The table lists 8 crystals of two elements together with their volume per atom and density, as calculated with LDA in CP2K 2026.2. We did not calculate the mean atomic mass. It is simply worked out from the formula.

| crystal | volume per atom (Å³) | mean atomic mass (u) | density (g/cm³) |
|---|---|---|---|
| MnS2 (Fd-3m) | 16.4 | 40 | 4.01 |
| VSi2 (P6_422) | 12.2 | 36 | 4.86 |
| Al2Fe (I4/mmm) | 12.0 | 37 | 5.07 |
| SiSe2 (P6_3/mmc) | 19.5 | 62 | 5.29 |
| SbI3 (R-3) | 38.9 | 126 | 5.36 |
| MnNi (Amm2) | 10.4 | 57 | 9.04 |
| HgSb3 (Cu3Au type) | 25.7 | 141 | 9.13 |
| MoSb (WC type) | 19.1 | 109 | 9.47 |

On the whole, the volume per atom follows the mean atomic mass upward, although some crystals may not fit the trend. Compare MnNi with VSi2. The mean atomic mass is higher for MnNi (57 u against 36 u), but the volume per atom of MnNi is smaller (10.4 Å³ against 12.2 Å³). If we take only the 3 crystals that contain antimony, their mean volume per atom is 27.9 Å³, while the rest of the table averages 14.1 Å³. The volume per atom is largest for SbI3 and smallest for MnNi, with values of 38.9 Å³ and 10.4 Å³.